Point defects in crystals that contain hafnium: calculated change in volume per atom and distance to the site's neighbours

For 10 point defects in crystals that contain hafnium, the change in volume per atom and distance to the site's neighbours were calculated with PBEsol in VASP and are given in the table.

```
crystal   crystal structure                      defect  change in volume (%)  mean distance to neighbours (Å)
HfSn3Se8               R-3m   N-doped, cell of 24 atoms                 −4.13                           2.1365
Mg2Hf3O8             P6_3mc  Cu-doped, cell of 26 atoms                 −0.29                           2.0451
Hf2Ta3C5             I4/mmm                       20% O                  0.17                           2.2817
HfAlPd         half-Heusler                    6.25% Ag                  0.25                           2.6931
Hf2Ti3N5               C2/m                    16.7% Zr                  0.29                           2.2204
HfPdSi                 Pnma                      25% Zr                  0.57                           3.0317
ZrHf3O8                Amm2   N-doped, cell of 24 atoms                  0.64                           2.0765
HfCu2P2               P-3m1   O-doped, cell of 30 atoms                  2.21                           2.7052
HfTiSiC              Pmn2_1                       25% O                  4.54                           2.3605
HfSiO4                 Cmmm  Ag-doped, cell of 24 atoms                  4.58                           2.1247
```

The largest change in volume per atom in the table belongs to Ag-doped HfSiO4, at 4.58 %, and the smallest to N-doped HfSn3Se8, at −4.13 %. Within this table, the distance to the site's neighbours cannot be read from the change in volume per atom. For the 3 crystals that contain silicon, the mean change in volume per atom is 3.23 %, against −0.12 % for the rest.